We calculated the substitution energy, distance to the site's neighbours, change in volume per atom and maximum gap near the Fermi level of 11 point defects in crystals that contain strontium. The method was r2SCAN, and the runs were done in VASP.

```
crystal    crystal structure                      defect  substitution energy (eV)  mean distance to neighbours (Å)  change in volume (%)  max. gap near the Fermi level (eV)
Sr2SnS4                 Ama2  Ga-doped, cell of 28 atoms                      0.81                             2.29                −1.787                               2.991
BaSrTi2O6               Amm2  Ni-doped, cell of 40 atoms                      8.58                             1.93                −1.490                               0.824
Sr2ZrTiO6               I4/m  Ca-doped, cell of 30 atoms                      0.31                             2.82                −0.949                               3.158
Sr2GeS4               P2_1/m  Ca-doped, cell of 28 atoms                      0.53                             2.99                −0.944                               2.779
SrO                rock salt  Bi-doped, cell of 32 atoms                      6.21                             2.49                −0.837                               3.376
SrMg2Sb2               P-3m1  Al-doped, cell of 30 atoms                      1.78                             2.79                −0.506                               1.157
SrF2                fluorite   Y-doped, cell of 24 atoms                      2.07                             2.31                −0.488                               7.265
SrTiO3      cubic perovskite  La-doped, cell of 40 atoms                     −1.11                             2.72                 0.238                               2.466
Sr4As2O               I4/mmm  Te-doped, cell of 35 atoms                      0.19                             3.49                 0.930                               1.599
Sr3V2O8                 R-3m  Ti-doped, cell of 26 atoms                      1.80                             1.80                 1.341                               3.623
SrMg2N2                 P4mm  Si-doped, cell of 40 atoms                      2.58                             2.72                 3.642                               0.480
```

Sorting by distance to the site's neighbours does not sort the change in volume per atom. The two look unrelated in this set of crystals. Si-doped SrMg2N2 has the largest change in volume per atom here, 3.642 %. Ga-doped Sr2SnS4 has the smallest, −1.787 %.

The defects here are neutral. Their energies are for atoms exchanged with the pure elements.